# Films with (001) faces that contain silicon: work function and density of states near the Fermi level

This data set lists the work function and density of states near the Fermi level of 9 films with (001) faces that contain silicon, all calculated with PBE in CP2K. The calculations use structures that had first been relaxed with PBEsol.

| crystal | crystal structure | film | work function (eV) | DOS within 0.2 eV of the Fermi level (states/eV per atom) |
|---|---|---|---|---|
| Ta2WSi6(001) | C222 | 13.0 Å | 4.088 | 0.59 |
| CoNiSi4(001) | C2/m | 12.9 Å | 4.961 | 0.36 |
| TaSiGe(001) | C2 | 20.0 Å | 4.391 | 0.48 |
| TiSiGe(001) | C2/c | 8.6 Å | 3.982 | 0.85 |
| NiSi(001) | P2_13 | 8.9 Å | 4.821 | 0.32 |
| TiSi(001) | Pnma | 12.4 Å | 4.129 | 0.77 |
| NiPdSi2(001) | P2_1 | 4.6 Å | 4.749 | 0.39 |
| TiSi2(001) | – | 8 Å, Ti at the surface | 3.832 | 0.77 |
| Co2PtSi6(001) | Immm | 11.4 Å | 4.888 | 0.47 |

- Looking at the work function and the density of states near the Fermi level side by side, one tends to fall as the other rises.
- Not every pair follows the trend. CoNiSi4(001), whose work function is larger than that of NiSi(001) (4.961 eV versus 4.821 eV), has a density of states near the Fermi level of 0.36 states/eV per atom, which is higher than the 0.32 states/eV per atom found for NiSi(001).
- CoNiSi4(001) has the largest work function in this set, 4.961 eV, while TiSi2(001) has the smallest, 3.832 eV.